# Crystals that contain selenium: density and Young's modulus

The table below lists the density and Young's modulus of 8 crystals that contain selenium, all calculated with Stillinger-Weber in LAMMPS.

| crystal | structure | density (g/cm³) | Young's modulus (GPa) |
|---|---|---|---|
| Hg3SeS2 | Cc | 7.904 | 59.61 |
| ZnHgSe2 | Pna2_1 | 6.948 | 60.16 |
| Cd4HgSe5 | Cm | 6.249 | 72.39 |
| Zn8Hg2Te4SeS5 | R3m | 5.714 | 78.02 |
| Cd5Te3SeS | Pm | 5.709 | 62.11 |
| Zn5Te4Se | Imm2 | 5.594 | 65.09 |
| Zn3Cd3TeSe3S2 | Cm | 5.316 | 85.12 |
| ZnCdSeS | R3m | 5.033 | 95.15 |

A higher density mostly comes with a lower Young's modulus in this table, though not in every case. Exceptions exist. Take Cd4HgSe5: its density, 6.249 g/cm³, is higher than that of Cd5Te3SeS, 5.709 g/cm³. Yet its Young's modulus, 72.39 GPa, is higher than that of Cd5Te3SeS, 62.11 GPa. Despite nearly matching density (5.714 g/cm³ for Zn8Hg2Te4SeS5, 5.709 g/cm³ for Cd5Te3SeS), the two differ clearly in Young's modulus, with 78.02 GPa and 62.11 GPa.